Listed here are 11 films with (001) faces together with their mean nearest-neighbour distance and minimum direct gap. The values were computed with PBEsol in VASP.

| crystal | crystal structure | film | mean nearest-neighbour distance (Å) | minimum direct gap (eV) |
|---|---|---|---|---|
| CsCl(001) | rock salt | 3.5 Å | 3.45 | 4.5 |
| RbHgSe(001) | – | 7 Å, Rb at the surface | 2.94 | 1.1 |
| KSbS2(001) | C2/c | 11.7 Å | 2.60 | 1.2 |
| Na3SbS4(001) | I-43m | 7.1 Å | 2.54 | 2.2 |
| Mg2ZnO3(001) | I4/mmm | 6.3 Å | 2.09 | 3.1 |
| AlN(001) | rock salt | 10.1 Å | 2.01 | 3.4 |
| HfO2(001) | P4_2/mnm | 4.8 Å | 1.98 | 2.6 |
| Ta3N5(001) | Cmcm | 10.2 Å | 1.95 | 1.3 |
| TiMoN2O2(001) | C2/m | 12.6 Å | 1.84 | 1.6 |
| GeO2(001) | P4_12_12 | 9.0 Å | 1.72 | 2.2 |
| SiO2(001) | P4_12_12 | 8.7 Å | 1.59 | 3.7 |

The values of the mean nearest-neighbour distance and of the minimum direct gap appear unrelated in this table. Among these crystals the mean nearest-neighbour distance is largest for CsCl(001) (3.45 Å) and smallest for SiO2(001) (1.59 Å).